Point defects in crystals that contain antimony: change in volume per atom and maximum gap near the Fermi level

For 9 point defects in crystals that contain antimony, the change in volume per atom and maximum gap near the Fermi level below were calculated with r2SCAN in the unnamed plane-wave code.

```json
[
  {"crystal": "RbGaSbH", "crystal structure": "P3m1", "defect": "Te-doped, cell of 36 atoms", "change in volume (%)": 1.2, "max. gap near the Fermi level (eV)": 0.902},
  {"crystal": "AlIn4Sb5", "crystal structure": "Cm", "defect": "Pb-doped, cell of 30 atoms", "change in volume (%)": 1.8, "max. gap near the Fermi level (eV)": 0.271},
  {"crystal": "Ga4SbAsP2", "crystal structure": "Amm2", "defect": "Ge-doped, cell of 32 atoms", "change in volume (%)": 0.0, "max. gap near the Fermi level (eV)": 0.515},
  {"crystal": "AlGa3Sb2P2", "crystal structure": "Cm", "defect": "Te-doped, cell of 32 atoms", "change in volume (%)": 0.5, "max. gap near the Fermi level (eV)": 0.456},
  {"crystal": "AlInSbP", "crystal structure": "R3m", "defect": "14.3% S", "change in volume (%)": 1.2, "max. gap near the Fermi level (eV)": 0.342},
  {"crystal": "AlGaIn2Sb3As", "crystal structure": "Cm", "defect": "Si-doped, cell of 32 atoms", "change in volume (%)": -0.7, "max. gap near the Fermi level (eV)": 0.450},
  {"crystal": "ZnSb", "crystal structure": "Pbca", "defect": "Sn-doped, cell of 32 atoms", "change in volume (%)": -0.1, "max. gap near the Fermi level (eV)": 0.245},
  {"crystal": "Ge2BiSbTe5", "crystal structure": "Cm", "defect": "As-doped, cell of 36 atoms", "change in volume (%)": -1.2, "max. gap near the Fermi level (eV)": 0.245},
  {"crystal": "Ga4CdSb4Se", "crystal structure": "R3m", "defect": "Te-doped, cell of 30 atoms", "change in volume (%)": 1.5, "max. gap near the Fermi level (eV)": 0.351}
]
```

The largest change in volume per atom belongs to Pb-doped AlIn4Sb5, the smallest to As-doped Ge2BiSbTe5. No clear trend links change in volume per atom and maximum gap near the Fermi level across these crystals.